### Calculated band gap, mean nearest-neighbour distance and formation energy for crystals that contain beryllium

Calculated here with LDA in GPAW 26.7.0: band gap, mean nearest-neighbour distance and formation energy of 10 crystals that contain beryllium, one row per crystal.

```
crystal,band gap (eV),mean nearest-neighbour distance (Å),formation energy (eV/atom)
BeMoO4 (F-43m),4.204,1.625,-2.50
MgBeO2 (P3m1),4.745,1.707,-2.80
BeCdO2 (Pmn2_1),1.022,1.771,-1.98
BeGaAgS3 (P-1),1.839,2.156,-0.65
Be2TeSe (Cm),1.919,2.255,-0.57
Be2CuAs2 (P-3m1),0.000,2.272,0.06
Ta3Be2 (P4/mbm),0.000,2.336,-0.15
BeSnAs2 (R3m),0.000,2.355,-0.10
MgBe2As2 (P-3m1),0.273,2.361,-0.35
BeCd2Se3 (I-4m2),1.015,2.424,-0.57
```

The largest mean nearest-neighbour distance in the table belongs to BeCd2Se3 (2.424 Å), the smallest mean nearest-neighbour distance to BeMoO4 (1.625 Å). On the whole, band gap and mean nearest-neighbour distance move in opposite directions. Where the band gap is larger, the mean nearest-neighbour distance is mostly smaller. An exception is BeCd2Se3 against Be2CuAs2. Its band gap is larger (1.015 eV against 0.000 eV), yet its mean nearest-neighbour distance is larger (2.424 Å against 2.272 Å). BeCdO2 and BeCd2Se3 have nearly the same band gap (1.022 eV and 1.015 eV), but their mean nearest-neighbour distance differs clearly: 1.771 Å against 2.424 Å.